**Calculated bulk modulus and Young's modulus of crystals that contain antimony**

Set out below are the bulk modulus and Young's modulus of 12 crystals that contain antimony. Every value was calculated with UPET, using PET-OMat-S+D3(BJ).

```
crystal              bulk modulus (GPa)  Young's modulus (GPa)
Bi2Sb2Te3SeS2 (Cm)                   33                  43.35
GaSb3Te4Se2 (Pm)                     41                  41.20
Sc2Sb2Te3S3 (Cm)                     34                  51.31
Al5Ga3Sb8 (Cm)                       51                  72.61
Sb2As2Te3SeS2 (P-1)                  32                  45.80
AlGa3Bi2Sb2 (C2)                     46                  63.90
In7Sb3As4 (R3m)                      47                  50.98
IrSbTe (Pca2_1)                     139                 209.34
Co4Sb3AsS4 (R3)                     136                 215.08
AlInSbAs (P3m1)                      53                  65.29
Ga7Sb3As4 (R3m)                      57                  81.71
GaIn2SbAs2 (Cm)                      52                  66.01
```

Of the crystals in the table, Co4Sb3AsS4 has the highest Young's modulus, at 215.08 GPa, and GaSb3Te4Se2 the lowest, at 41.20 GPa. Taken as a whole, the table shows the Young's modulus increasing with the bulk modulus, albeit not in every case.

Compare GaSb3Te4Se2 with Sb2As2Te3SeS2. With 41 GPa against 32 GPa, GaSb3Te4Se2 has a higher bulk modulus, yet its Young's modulus of 41.20 GPa is lower than the 45.80 GPa of Sb2As2Te3SeS2. Those crystals that contain selenium, 3 in number, average 43.45 GPa in Young's modulus, whereas the rest average 97.36 GPa. Calculations of this kind do not reveal whether all of these crystals can actually be made, and some of them exist only on paper.